# Crystals of space group I4/mmm that contain tungsten: c-axis Drude plasma energy and basal-plane product of resistivity and mean free path

This table gives c-axis Drude plasma energy and basal-plane product of resistivity and mean free path for 11 crystals of space group I4/mmm that contain tungsten, all values calculated with r2SCAN in the unnamed plane-wave code.

| crystal | c-axis Drude plasma energy (eV) | basal-plane product of resistivity and mean free path (×10⁻¹⁶ Ω m²) |
|---|---|---|
| W3Mo2 | 7.480 | 7.846 |
| VW2 | 6.759 | 8.056 |
| NbW2 | 6.466 | 9.131 |
| Ru2W | 6.325 | 4.541 |
| Ta3W2 | 6.159 | 5.688 |
| V2W | 6.150 | 4.608 |
| TaW2 | 6.141 | 9.596 |
| W2Si3 | 4.910 | 8.644 |
| W2Ge3 | 4.875 | 12.169 |
| WGe2 | 3.304 | 43.699 |
| Pt2W | 1.976 | 31.707 |

Pt2W has the lowest c-axis Drude plasma energy (1.976 eV), and W3Mo2 the highest (7.480 eV). A higher c-axis Drude plasma energy tends to go with a smaller basal-plane product of resistivity and mean free path. The tendency does not hold for W3Mo2 and Ru2W: the c-axis Drude plasma energy of W3Mo2 is higher (7.480 eV against 6.325 eV), while its basal-plane product of resistivity and mean free path is larger (7.846 ×10⁻¹⁶ Ω m² against 4.541 ×10⁻¹⁶ Ω m²). The tendency likewise fails for VW2 and V2W, since VW2 combines the higher c-axis Drude plasma energy, 6.759 eV against 6.150 eV, with a larger basal-plane product of resistivity and mean free path, 8.056 ×10⁻¹⁶ Ω m² against 4.608 ×10⁻¹⁶ Ω m². Along VW2 6.759 eV, NbW2 6.466 eV, TaW2 6.141 eV, with one element descending its group, the c-axis Drude plasma energy drops at every step.